This table holds calculated mean nearest-neighbour distance and formation energy for 14 crystals of space group Cm that contain selenium. The method is rVV10, and the program is the unnamed code.

```
crystal        mean nearest-neighbour distance (Å)  formation energy (eV/atom)
Ga4Te5Se                                    2.7612                     -0.1633
Bi4Te5Se                                    2.9814                     -0.1722
BiSb5Te6Se3                                 3.0477                     -0.2021
WPbSe2S2                                    2.5214                     -0.3414
WGeSe2S2                                    2.4274                     -0.3640
WSnSe2S2                                    2.5027                     -0.3932
HfVPd3Se10                                  2.5486                     -0.4846
Ga4Se3S                                     2.4570                     -0.6006
Ga4SeS3                                     2.3915                     -0.6972
Nb3ReSe8                                    2.5965                     -0.6984
Li3AlGa2Se3S3                               2.5452                     -0.9484
ZrHf3Se12                                   2.5862                     -0.9726
ZrTiSe2S2                                   2.5287                     -1.3650
Sc4Te2Se3S                                  2.7406                     -1.5219
```

Formation energy and mean nearest-neighbour distance are not clearly related in these data. Of all entries, Ga4Te5Se has the highest formation energy (-0.1633 eV/atom) and Sc4Te2Se3S the lowest (-1.5219 eV/atom). These calculations do not show whether all of these crystals can be made. Some exist only on paper.